# Minimum direct gap, electron affinity and mean nearest-neighbour distance of films that contain aluminium

Listed below are the minimum direct gap, electron affinity and mean nearest-neighbour distance of 13 films that contain aluminium. All values were calculated with r2SCAN using VASP 6.6.1.

| crystal | crystal structure | film | minimum direct gap (eV) | electron affinity (eV) | mean nearest-neighbour distance (Å) |
|---|---|---|---|---|---|
| Al3Ga2Sb5(100) | Imm2 | 6.5 Å | 0.5 | 4.7 | 2.6585 |
| InAlSb2(11-20) | R3m | 6.7 Å | 0.6 | 4.6 | 2.7088 |
| AlGa4Sb5(100) | Imm2 | 6.6 Å | 0.5 | 4.6 | 2.6528 |
| Al5SbAs2P2(010) | Imm2 | 8.1 Å | 1.3 | 4.2 | 2.4082 |
| Al3GaInP5(11-20) | R3m | 7.8 Å | 1.9 | 4.1 | 2.3484 |
| Al3InN4(010) | Cm | 4.8 Å | 1.5 | 3.9 | 1.8572 |
| AlP(11-20) | wurtzite | 3.9 Å | 2.8 | 3.6 | 2.2863 |
| AlInAsP(11-20) | P3m1 | 4.1 Å | 2.5 | 3.6 | 2.3731 |
| AlGa2As3(010) | Cmc2_1 | 3.5 Å | 2.5 | 3.2 | 2.3950 |
| ZnAlAsSe(11-20) | R3m | 4.0 Å | 3.0 | 3.1 | 2.3782 |
| AlN(110) | rock salt | 21.5 Å | 1.7 | 3.1 | 1.9835 |
| Al2CO(11-20) | P-6m2 | 8.6 Å | 2.9 | 2.5 | 1.9265 |
| ScAlN2(11-20) | R3m | 9.8 Å | 2.4 | 2.0 | 1.9128 |

The largest mean nearest-neighbour distance in the table is found for InAlSb2(11-20) (2.7088 Å), the smallest for Al3InN4(010) (1.8572 Å). The mean nearest-neighbour distance mostly increases along with the electron affinity. Al3InN4(010) does not follow this tendency. Compared with ZnAlAsSe(11-20), it has the larger electron affinity (3.9 eV against 3.1 eV), but the smaller mean nearest-neighbour distance (1.8572 Å against 2.3782 Å).